Crystals of space group P2_1/m compared by lattice parameter b and formation energy

Below you will find 14 crystals of space group P2_1/m, each with its lattice parameter b and formation energy. These numbers were calculated, not measured: the method is optB88-vdW, and the program is CP2K 2026.2.

```
crystal	b (Å)	formation energy (eV/atom)
PtSeS	3.689	-0.44
Mo2Te3Se	3.493	-0.30
BaCSNCl	4.633	-1.34
HfTiN2Cl2	3.393	-2.02
PdPtSi2	3.606	-0.48
Re2Te3Se	3.523	0.04
HfTiBr2N2	3.487	-1.89
Mo2SeS3	3.243	-0.96
Si2SnN4	3.086	-0.61
BaCSIN	4.744	-1.14
Si2PbN4	3.124	-0.33
Si2GeN4	2.984	-0.83
HfSi2N4	3.069	-1.31
ZrSeS	3.745	-1.62
```

The formation energy does not follow the lattice parameter b in any clear way for these crystals. Of all the crystals in the table, Re2Te3Se has the highest formation energy, 0.04 eV/atom, and HfTiN2Cl2 has the lowest, -2.02 eV/atom.